**Computed formation energy, lattice parameter a and effective electron mass for crystals of space group R3c**

Using the unnamed code, I obtained the formation energy, lattice parameter a and effective electron mass of 6 crystals of space group R3c at the r2SCAN+D3(BJ)-ATM level. These calculated values are listed in the table. Unlike the other columns, the mean atomic mass is not a result of the calculations but is fixed by the formula.

| crystal | formation energy (eV/atom) | a (Å) | mean atomic mass (u) | electron mass (mₑ) |
|---|---|---|---|---|
| ScAlO3 | -3.5756 | 5.060 | 23.99 | 3.2 |
| ZnSiO3 | -2.3038 | 4.837 | 28.29 | 0.3 |
| AlInO3 | -2.5572 | 5.133 | 37.96 | 0.3 |
| LiNbS3 | -1.1768 | 6.257 | 39.21 | 0.7 |
| ScInO3 | -2.8485 | 5.403 | 41.55 | 0.4 |
| LiTaSe3 | -0.9297 | 6.550 | 84.96 | 0.4 |

I find the largest lattice parameter a for LiTaSe3 (6.550 Å) and the smallest lattice parameter a for ZnSiO3 (4.837 Å). As a rule, though not without exception, a crystal with a larger lattice parameter a also has a higher mean atomic mass here. An exception is ScAlO3: its lattice parameter a of 5.060 Å is larger than that of ZnSiO3 (4.837 Å), but its mean atomic mass is lower, 23.99 u compared with 28.29 u.